# Maximum atomic spin moment, degree of spin polarisation near the Fermi level and density in crystals of space group P4/mmm that contain platinum

Listed below are 7 crystals of space group P4/mmm that contain platinum with their maximum atomic spin moment, degree of spin polarisation near the Fermi level and density, as computed with PBEsol in GPAW.

<table>
<tr><th>crystal</th><th>max. spin moment of an atom (μB)</th><th>degree of spin polarisation (%)</th><th>density (g/cm³)</th></tr>
<tr><td>LiFePt2</td><td>3.090</td><td>54</td><td>14.1</td></tr>
<tr><td>FePdPt2</td><td>3.160</td><td>42</td><td>16.1</td></tr>
<tr><td>Fe2NiPt</td><td>2.703</td><td>28</td><td>12.4</td></tr>
<tr><td>Fe5Co3Pt2</td><td>2.912</td><td>55</td><td>11.6</td></tr>
<tr><td>MnFe2CoPt2</td><td>3.518</td><td>40</td><td>13.1</td></tr>
<tr><td>Fe6PtGe</td><td>2.279</td><td>8</td><td>10.5</td></tr>
<tr><td>Fe3Co2Pt</td><td>2.743</td><td>52</td><td>11.2</td></tr>
</table>

FePdPt2 has the highest density in the table, 16.1 g/cm³. The lowest value, 10.5 g/cm³, belongs to Fe6PtGe. Crystals with a larger maximum atomic spin moment generally have a higher density as well. Contrary to this tendency, the density of Fe5Co3Pt2 (11.6 g/cm³) is lower than that of Fe2NiPt (12.4 g/cm³), even though the maximum atomic spin moment of Fe5Co3Pt2 (2.912 μB) is larger than that of Fe2NiPt (2.703 μB).